Calculated maximum atomic spin moment and maximum gap near the Fermi level of point defects in crystals that contain oxygen

The following table contains calculated values of the maximum atomic spin moment and maximum gap near the Fermi level for 6 point defects in crystals that contain oxygen. The calculations were carried out in VASP with PBE. Prior to these calculations, all structures were relaxed with PBEsol.

```
crystal      crystal structure                                          defect  max. spin moment of an atom (μB)  max. gap near the Fermi level (eV)
BeSO4                      I-4                    Be vacancy, cell of 29 atoms                             0.294                                6.14
AgMo2BiO8                  I-4                       V-doped, cell of 24 atoms                             0.229                                2.17
Ba3Sr3P4O16               C2/m                      Cl-doped, cell of 26 atoms                             0.273                                1.87
SiGeO4                    Cmmm    25% N, +2% biaxial strain in the (001) plane                             0.579                                1.07
SrTiO3                  P4/mmm  5.56% N, +1% biaxial strain in the (001) plane                             0.433                                1.04
V2O5                      Pmmn                     V vacancy, cell of 27 atoms                             0.467                                0.49
```

Crystals with a larger maximum gap near the Fermi level mostly have a smaller maximum atomic spin moment. This does not hold for the Be vacancy in BeSO4 and V-doped AgMo2BiO8. The maximum gap near the Fermi level of the Be vacancy in BeSO4 is larger (6.14 eV against 2.17 eV), but its maximum atomic spin moment is larger (0.294 μB against 0.229 μB). The smallest maximum gap near the Fermi level is obtained for the V vacancy in V2O5, with 0.49 eV, and the largest for the Be vacancy in BeSO4, with 6.14 eV.